# Band gap, volume per atom and density for crystals that contain oxygen

This table collects calculated band gap, volume per atom and density for 8 crystals that contain oxygen, obtained with PBE+SOC as implemented in SIESTA. The column of mean atomic mass derives from the chemical formula rather than from the calculations.

\begin{tabular}{lrrrrr}
\hline
crystal & structure & band gap (eV) & mean atomic mass (u) & volume per atom (Å³) & density (g/cm³) \\
\hline
Li2O & Pn-3m & 2.624 & 10.0 & 12.518 & 1.321 \\
BaTiO3 & Amm2 & 2.236 & 46.6 & 13.348 & 5.802 \\
SrTiO3 & R3m & 2.037 & 36.7 & 12.284 & 4.960 \\
BaTiO3 & P4mm & 1.754 & 46.6 & 13.290 & 5.827 \\
ZnO & wurtzite & 0.954 & 40.7 & 12.296 & 5.495 \\
ZnO & zinc blende & 0.804 & 40.7 & 12.438 & 5.432 \\
In2O & Pn-3m & 0.000 & 81.9 & 23.159 & 5.871 \\
CdO & wurtzite & 0.000 & 64.2 & 16.952 & 6.289 \\
\hline
\end{tabular}

Of all entries, CdO has the highest density (6.289 g/cm³) and Li2O the lowest (1.321 g/cm³). On the whole, the density follows the mean atomic mass, with a higher mean atomic mass usually accompanied by a higher density.

For In2O and CdO, the tendency is reversed. Although In2O has the higher mean atomic mass (81.9 u against 64.2 u), its density of 5.871 g/cm³ is lower than that of CdO, 6.289 g/cm³. Density is mean atomic mass over volume per atom. The atoms of In2O are heavier than those of CdO, but at 23.159 Å³ against 16.952 Å³ they also occupy more space, so In2O is less dense.